Calculated mean nearest-neighbour distance and surface energy for films with (110) faces

Here are 10 films with (110) faces with their mean nearest-neighbour distance and surface energy. The values come from PET-OMAD-S calculations run in UPET.

```
crystal	crystal structure	film	mean nearest-neighbour distance (Å)	surface energy (J/m²)
Al3CoNi2(110)	P4/mmm	6.0 Å	2.424	1.89
MgAlAg2(110)	Heusler	6.9 Å	2.744	0.88
Hf5CN4(110)	I4/m	5.1 Å	2.118	2.23
CsCl(110)	CsCl type	11.5 Å	3.467	0.16
ReTe2(110)	Pa-3	6.9 Å	2.591	1.15
V(110)	bcc	10.5 Å	2.478	2.44
CuAg(110)	P4/nmm	5.9 Å	2.508	1.37
LiGa2Ru(110)	Heusler	6.4 Å	2.541	1.12
InAs(110)	zinc blende	6.6 Å	2.630	0.55
SiO2(110)	C222_1	13.2 Å	1.589	1.80
```

As a rule, though with exceptions, the mean nearest-neighbour distance is smaller where the surface energy is higher. Compare V(110) and SiO2(110): V(110) has a surface energy of 2.44 J/m² and SiO2(110) one of 1.80 J/m², so V(110) has the higher surface energy. Its mean nearest-neighbour distance is larger, though: 2.478 Å for V(110), 1.589 Å for SiO2(110). Of all the crystals here, CsCl(110) has the lowest surface energy, 0.16 J/m², and V(110) the highest, 2.44 J/m².